**Calculated net spin moment per atom, density and volume per atom of crystals of two elements**

The table below lists the net spin moment per atom, density and volume per atom of 8 crystals of two elements, all calculated with PW91 in VASP.

```
crystal,net moment per atom (μB),density (g/cm³),volume per atom (Å³)
TiSi2 (fluorite),0.05,3.3,17.57
CrRh3 (Cu3Au type),0.31,11.0,13.59
CoRh (R-3m),1.08,10.5,12.80
CoRh (P-3m1),0.88,10.6,12.71
Co2Ir (I4/mmm),0.00,14.0,12.22
Fe7W (Im-3m),1.74,10.0,11.95
FeNi3 (Cu3Au type),1.17,8.7,11.11
Co4N (Pm-3m),1.24,8.0,10.31
```

The volume per atom runs against the net spin moment per atom here. In most pairs of crystals, the one with the larger net spin moment per atom has the smaller volume per atom. CrRh3 and Co2Ir are an example that does not fit. Although the net spin moment per atom of CrRh3 is larger (0.31 μB, versus 0.00 μB for Co2Ir), its volume per atom is larger (13.59 Å³, versus 12.22 Å³). The volume per atom ranges from 10.31 Å³ for Co4N up to 17.57 Å³ for TiSi2.